Calculated maximum atomic spin moment and formation energy of crystals that contain silicon

The table below lists the maximum atomic spin moment and formation energy of 9 crystals that contain silicon. All values were calculated with PBEsol using VASP.

<table>
<tr><th>crystal</th><th>structure</th><th>max. spin moment of an atom (μB)</th><th>formation energy (eV/atom)</th></tr>
<tr><td>RuSi3O8</td><td>Immm</td><td>1.157</td><td>-2.306</td></tr>
<tr><td>Nb2Co2NiPtSi4</td><td>C222</td><td>0.212</td><td>-0.606</td></tr>
<tr><td>NbFe6Si6</td><td>P6/mmm</td><td>1.178</td><td>-0.547</td></tr>
<tr><td>NbCrSi4N6</td><td>P-3m1</td><td>2.925</td><td>-0.483</td></tr>
<tr><td>VNi2Pd3SiGe2</td><td>Pm</td><td>1.002</td><td>-0.401</td></tr>
<tr><td>ZrFe6SiGe5</td><td>P-6m2</td><td>1.348</td><td>-0.398</td></tr>
<tr><td>Mn2GaCo4Si</td><td>P4/mmm</td><td>2.934</td><td>-0.384</td></tr>
<tr><td>Fe2NiSi</td><td>F-43m</td><td>2.475</td><td>-0.354</td></tr>
<tr><td>Mn2Ni4AuSi</td><td>R-3m</td><td>3.307</td><td>-0.222</td></tr>
</table>

The maximum atomic spin moment and the formation energy are broadly related in the same sense, a larger maximum atomic spin moment usually going with a higher formation energy. An exception is provided by NbFe6Si6 and VNi2Pd3SiGe2. The maximum atomic spin moment is larger for NbFe6Si6, at 1.178 μB compared with 1.002 μB, yet the formation energy of NbFe6Si6 is lower, at -0.547 eV/atom compared with -0.401 eV/atom.

For RuSi3O8 and NbFe6Si6 the maximum atomic spin moment is practically the same, 1.157 μB against 1.178 μB. The formation energy, however, is -2.306 eV/atom in the one case and -0.547 eV/atom in the other. The formation energy ranges from -2.306 eV/atom for RuSi3O8 to -0.222 eV/atom for Mn2Ni4AuSi.